**Films with (001) faces: calculated surface energy and mean nearest-neighbour distance**

For this exercise we take 7 films with (001) faces and tabulate their surface energy and mean nearest-neighbour distance, values that were calculated with MACE-MPA-0 using MACE 0.3.16.

| crystal | crystal structure | film | surface energy (J/m²) | mean nearest-neighbour distance (Å) |
|---|---|---|---|---|
| NiSi(001) | Pnma | 11.2 Å | 1.9 | 2.286 |
| LuTaO4(001) | P2/c | 10.5 Å | 1.3 | 1.954 |
| Co(001) | fcc | 6.9 Å | 2.6 | 2.415 |
| IrRu(001) | Pmmn | 14.2 Å | 3.5 | 2.641 |
| Al2O3(001) | C2/m | 16.5 Å | 1.4 | 1.787 |
| TiO2(001) | I4_1/amd | 12.1 Å | 1.0 | 1.950 |
| LiInO2(001) | I4_1/amd | 9.5 Å | 0.8 | 2.187 |

If we order the crystals by surface energy, the mean nearest-neighbour distance mostly increases along the list, so a higher surface energy tends to come with a larger mean nearest-neighbour distance. One exception is Al2O3(001) compared with LiInO2(001). Its surface energy of 1.4 J/m² exceeds the 0.8 J/m² of LiInO2(001), while its mean nearest-neighbour distance of 1.787 Å is smaller than the 2.187 Å of LiInO2(001). The mean nearest-neighbour distance is largest for IrRu(001), at 2.641 Å, and smallest for Al2O3(001), at 1.787 Å.